Calculations with Quantum ESPRESSO 7.5 at the WC level supply the density of states near the Fermi level and lattice parameter c of the 10 crystals with the hcp structure assembled in the table.

\begin{tabular}{lrr}
\hline
crystal & DOS within 0.2 eV of the Fermi level (states/eV per atom) & c (Å) \\
\hline
Ag & 0.28 & 4.7293 \\
Zn & 0.18 & 5.0331 \\
Sn & 0.52 & 5.2962 \\
Cd & 0.22 & 5.6424 \\
Ti & 1.06 & 4.5911 \\
Tc & 0.98 & 4.3658 \\
Be & 0.06 & 3.5669 \\
Ru & 0.80 & 4.2575 \\
Co & 0.85 & 3.9720 \\
Re & 0.79 & 4.4531 \\
\hline
\end{tabular}

The highest density of states near the Fermi level in the set belongs to Ti (1.06 states/eV per atom), and the lowest to Be (0.06 states/eV per atom). Within this table, the density of states near the Fermi level and the lattice parameter c show no clear relation to each other.